# Computed shear modulus, minimum optical phonon frequency and formation energy for crystals that contain copper

The table below lists the shear modulus, minimum optical phonon frequency and formation energy of 11 crystals that contain copper, all calculated with MACE-MPA-0 in MACE.

```
crystal,structure,shear modulus (GPa),min. optical phonon at Γ (cm⁻¹),formation energy (eV/atom)
CrFeNiCu,P4mm,66.2,122,0.153
Cu2Ir,I4/mmm,52.3,107,0.149
NiCuAg4Sn2,Pm,22.0,53,0.039
LiCuSi2,Cmcm,25.2,80,-0.067
CdCuSeS,Pmm2,13.5,61,-0.331
Mg2InCuS4,I-42m,22.1,77,-0.949
BeCu3O4,Cm,35.0,60,-1.069
Na3CuBr4,P-43m,2.1,29,-1.314
Mg3CdCu4O8,Pm,24.2,44,-1.409
ScCuSeO,Pmm2,42.0,99,-1.622
ScAlCu2O4,C2/m,59.1,92,-2.305
```

The minimum optical phonon frequency is highest for CrFeNiCu (122 cm⁻¹) and lowest for Na3CuBr4 (29 cm⁻¹). Broadly, where the minimum optical phonon frequency is higher, the shear modulus is higher too. One exception is given by CdCuSeS and Mg3CdCu4O8: the minimum optical phonon frequency is higher for CdCuSeS (61 cm⁻¹) than for Mg3CdCu4O8 (44 cm⁻¹), while the shear modulus is lower for CdCuSeS (13.5 GPa) than for Mg3CdCu4O8 (24.2 GPa).